Table below has 17 crystals that contain molybdenum. Columns: Poisson's ratio and Young's modulus. All values calculated with PBEsol in the unnamed plane-wave code.

| crystal | structure | Poisson's ratio | Young's modulus (GPa) |
|---|---|---|---|
| Ta4NbMo | C2/m | 0.36 | 173 |
| ZrTiIrMo | F-43m | 0.32 | 227 |
| Al3Mo2 | I4/mmm | 0.31 | 168 |
| NbMo3 | P2/m | 0.31 | 289 |
| VMo3 | Immm | 0.31 | 299 |
| MoSiC2 | P6_3mc | 0.30 | 265 |
| AlRu2Mo3 | P4/mmm | 0.29 | 304 |
| IrMo | R-3m | 0.28 | 446 |
| TaMoAsC | P3m1 | 0.26 | 354 |
| V3MoC2 | P-3m1 | 0.26 | 354 |
| TiAl5AgMo | P4/mmm | 0.25 | 193 |
| ZrMoN2 | P-3m1 | 0.24 | 477 |
| VMo3N4 | P-3m1 | 0.24 | 590 |
| Ta3Mo3C4N2 | P2 | 0.23 | 563 |
| TiMoC2 | P4/mmm | 0.22 | 540 |
| V3MoN4 | P-6m2 | 0.20 | 659 |
| WMoSiGe3 | Amm2 | 0.18 | 376 |

Poisson's ratio and Young's modulus tend to move in opposite directions here. There are exceptions. Not all pairs follow. For VMo3N4, Poisson's ratio is 0.24 and Young's modulus is 590 GPa. For WMoSiGe3, Poisson's ratio is 0.18 and Young's modulus is 376 GPa. So the higher Poisson's ratio comes with the higher Young's modulus here. Average Young's modulus: 572 GPa over the 4 crystals that contain nitrogen, 307 GPa over all others. For Young's modulus, V3MoN4 is at the top with 659 GPa and Al3Mo2 at the bottom with 168 GPa.